This table gathers calculated values of ionisation energy, electron affinity and band gap for 12 films with (0001) faces. The calculations used PBEsol and were run in Quantum ESPRESSO 7.5.

| crystal | crystal structure | film | ionisation energy (eV) | electron affinity (eV) | band gap (eV) |
|---|---|---|---|---|---|
| In2O3(0001) | P3_121 | 4.9 Å | 6.746 | 5.62 | 1.129 |
| CaZn2Sb2(0001) | – | 8 Å, Zn at the surface | 5.104 | 4.86 | 0.241 |
| SiSn(0001) | P-6m2 | 20.9 Å, H-capped | 4.291 | 4.12 | 0.166 |
| Si3H(0001) | – | 10 Å, H-capped, H at the surface | 4.577 | 3.82 | 0.758 |
| Si(0001) | P6_3/mmc | 6.3 Å, H-capped | 4.720 | 3.63 | 1.095 |
| ScInO3(0001) | R-3 | 19.2 Å | 6.285 | 3.30 | 2.985 |
| LaCl3(0001) | P6_3/m | 8.6 Å | 7.055 | 3.06 | 3.995 |
| LiNbO3(0001) | R-3 | 4.7 Å | 6.648 | 2.56 | 4.089 |
| MgSnO3(0001) | R-3 | 4.7 Å | 5.632 | 2.48 | 3.148 |
| Al5InO9(0001) | – | 13 Å, In at the surface | 4.479 | 2.43 | 2.046 |
| MgTiO3(0001) | – | 9 Å, Mg at the surface | 6.029 | 2.35 | 3.680 |
| MgGeO3(0001) | R-3 | 13.8 Å | 5.823 | 2.00 | 3.822 |

As a general tendency, the electron affinity is smaller in crystals whose band gap is larger. For LaCl3(0001) and Al5InO9(0001) the pattern is reversed: LaCl3(0001) leads in band gap (3.995 eV against 2.046 eV), yet its electron affinity is larger (3.06 eV against 2.43 eV). For the 3 crystals that contain magnesium, the electron affinity averages 2.28 eV. The other crystals average 3.71 eV.